Calculated distance to the site's neighbours and change in volume per atom for 15 point defects in crystals that contain indium are tabulated here. Method: PET-OMAD-S, program: UPET 0.3.1.

| crystal | crystal structure | defect | mean distance to neighbours (Å) | change in volume (%) |
|---|---|---|---|---|
| GaInAu | half-Heusler | Al-doped, cell of 24 atoms | 2.57 | -1.8 |
| AlGaIn2Sb3As | Amm2 | Cd-doped, cell of 32 atoms | 2.73 | 0.8 |
| In2CdO4 | spinel | Si-doped, cell of 28 atoms | 1.85 | -3.9 |
| YScInN3 | P3m1 | Ca-doped, cell of 36 atoms | 2.40 | -0.1 |
| La2Al3In | Pmm2 | 4.17% Zn | 2.68 | 0.1 |
| AlInSbN | R3m | 25% Se | 2.39 | 10.1 |
| ScInN2 | P2/m | S-doped, cell of 24 atoms | 2.47 | 4.7 |
| GaInN2 | P3m1 | 25% O | 2.16 | 1.4 |
| Ga2In3Sb4As | R3m | 11.1% Pb | 2.88 | 0.9 |
| InAg2Sn | P4/mmm | 12.5% Al | 2.95 | -1.4 |
| AlInP2 | P3m1 | Hg-doped, cell of 36 atoms | 2.53 | 0.9 |
| InAg3 | Cu3Au type | Cd-doped, cell of 32 atoms | 2.92 | -0.4 |
| Al3InC3 | P-6m2 | N-doped, cell of 28 atoms | 2.03 | -1.1 |
| GaInO3 | R32 | 12.5% Ge | 1.95 | -0.1 |
| AlGaInAs3 | Pmm2 | 25% Zn | 2.44 | -0.3 |

The distance to the site's neighbours is largest for InAg2Sn with 12.5% Al and smallest for Si-doped In2CdO4, at 2.95 Å and 1.85 Å. The change in volume per atom and the distance to the site's neighbours show no clear relation in this table.